The minimum direct gaps of 7 crystals that contain zinc, calculated at the LAK level with VASP 6.6.1, are listed in the table. The crystal structures had been relaxed beforehand with PBEsol. Unlike the other quantities, the mean atomic mass is fixed by the chemical formula and requires no calculation.

```
crystal     structure  mean atomic mass (u)  minimum direct gap (eV)
Zn3Hg3SeS5       P3m1                 86.43                     0.29
Zn4HgSe2S3        R3m                 71.62                     1.67
ScZn2Se3F       P-6m2                 61.66                     1.79
ZnSe         wurtzite                 72.18                     2.47
Zn5CdS6           R3m                 52.64                     2.66
ZnF2           rutile                 34.46                     4.28
MgZnSi2N4        P2_1                 25.24                     4.98
```

As a general tendency, crystals whose mean atomic mass is higher have a smaller minimum direct gap. An exception is provided by ZnSe and Zn4HgSe2S3: ZnSe has the higher mean atomic mass (72.18 u against 71.62 u), yet its minimum direct gap is larger (2.47 eV against 1.67 eV). The largest minimum direct gap is found for MgZnSi2N4 (4.98 eV), the smallest for Zn3Hg3SeS5 (0.29 eV). A mean minimum direct gap of 1.55 eV is found for the 4 crystals that contain selenium, and of 3.97 eV for the others.